## Band gap, ionisation energy and electron affinity across films with (11-20) faces

The table below holds calculated values of band gap, ionisation energy and electron affinity for 8 films with (11-20) faces. All of them come from PBEsol+D3(BJ) runs in GPAW 26.7.0. We take the crystal structures from an earlier relaxation with r2SCAN.

| crystal | crystal structure | film | band gap (eV) | ionisation energy (eV) | electron affinity (eV) |
|---|---|---|---|---|---|
| GaInSbP(11-20) | P3m1 | 8.4 Å | 0.978 | 4.894 | 3.916 |
| AlBN2(11-20) | P3m1 | 8.6 Å | 2.796 | 5.195 | 2.399 |
| Ga2AsP(11-20) | R3m | 5.9 Å | 0.343 | 5.220 | 4.877 |
| InAs(11-20) | wurtzite | 4.3 Å | 1.775 | 5.353 | 3.578 |
| Al2InP3(11-20) | P3m1 | 8.0 Å | 1.419 | 5.522 | 4.103 |
| Zn2TeSe(11-20) | P3m1 | 6.3 Å | 2.106 | 5.686 | 3.581 |
| ZnCdSe2(11-20) | P3m1 | 12.4 Å | 1.380 | 5.697 | 4.317 |
| CdSe(11-20) | wurtzite | 8.6 Å | 1.570 | 5.883 | 4.314 |

Crystals with a larger band gap mostly have a smaller electron affinity. CdSe(11-20) and GaInSbP(11-20) go against this tendency: CdSe(11-20) has the larger band gap (1.570 eV against 0.978 eV), yet its electron affinity is larger (4.314 eV against 3.916 eV). The band gap peaks at 2.796 eV for AlBN2(11-20) and bottoms out at 0.343 eV for Ga2AsP(11-20).